Calculations with r2SCAN+rVV10, performed in VASP 6.6.1, provide the volume per atom and band gap of the 15 crystals that contain lanthanum tabulated below.

| crystal | structure | volume per atom (Å³) | band gap (eV) |
|---|---|---|---|
| LaLuAl2O6 | P4/mmm | 10.2 | 3.7 |
| CaLaAlO4 | I4mm | 12.0 | 3.4 |
| LaNbSiGeO8 | I-4m2 | 12.3 | 2.7 |
| LaYAl2O6 | P-3m1 | 12.5 | 4.1 |
| LaScO3 | P3m1 | 13.7 | 4.0 |
| LaLuO3 | P3m1 | 14.3 | 4.6 |
| La2FeBiO6 | R-3 | 14.3 | 0.7 |
| LaSc3N4 | P-43m | 16.1 | 2.4 |
| LaRu4Sb12 | Im-3 | 23.8 | 0.0 |
| La3LuS4 | Pm-3m | 23.8 | 0.0 |
| La4MgP4O | P-43m | 24.5 | 0.5 |
| LaAg | CsCl type | 27.3 | 0.0 |
| La3AlC | Pm-3m | 28.1 | 0.0 |
| LaCd | CsCl type | 29.9 | 0.0 |
| LaPbPI2 | P-6m2 | 45.9 | 0.2 |

In general, the volume per atom is smaller where the band gap is larger. A counterexample is provided by LaLuO3 and CaLaAlO4. The former has the larger band gap, 4.6 eV as opposed to 3.4 eV, but the larger volume per atom, 14.3 Å³ as opposed to 12.0 Å³.